Below are 6 crystals of two elements with their volume per atom and density, each calculated with optB86b-vdW using VASP.

| crystal | volume per atom (Å³) | density (g/cm³) |
|---|---|---|
| CdTe (P3_121) | 31.27 | 6.37 |
| SiGe7 (P3m1) | 23.37 | 4.76 |
| SiC (Cm) | 11.16 | 2.98 |
| CO2 (Cmce) | 14.07 | 1.73 |
| AgPt (P4/mmm) | 16.13 | 15.59 |
| MnCo (WC type) | 10.17 | 9.29 |

- Of all the crystals listed, CdTe has the largest volume per atom (31.27 Å³) and MnCo the smallest (10.17 Å³).
- We see no clear trend linking the volume per atom to the density in this set.
- Mean atomic mass divided by volume per atom gives the density. In units of u and Å³ this has to be multiplied by 1.6605 to come out in g/cm³.